For 6 crystals of space group Pmmm, the volume per atom, lattice parameter b, lattice parameter c and density were calculated with PW91 using VASP, and the table gives the results.

```
crystal	volume per atom (Å³)	b (Å)	c (Å)	density (g/cm³)
SrCaTiSnO6	12.805	5.64	5.66	5.061
SrTiSnPbO6	13.149	5.69	5.70	7.039
BaSrTiSnO6	13.451	5.73	5.75	6.019
ZrHfSiGeO8	11.113	6.56	6.68	6.206
ZrHf2SiO8	11.739	6.65	6.77	7.123
CsGeI2Br	40.515	5.53	8.19	4.420
```

Across the table, the lattice parameter c says little about the volume per atom. Of the crystals listed, 3 contain titanium. Their mean lattice parameter c is 5.70 Å, while that of the others is 7.21 Å.

Measured volumes are usually slightly smaller than those from PW91, so its densities run slightly low. Such calculations leave open whether all of these crystals can be made. A few exist only on paper.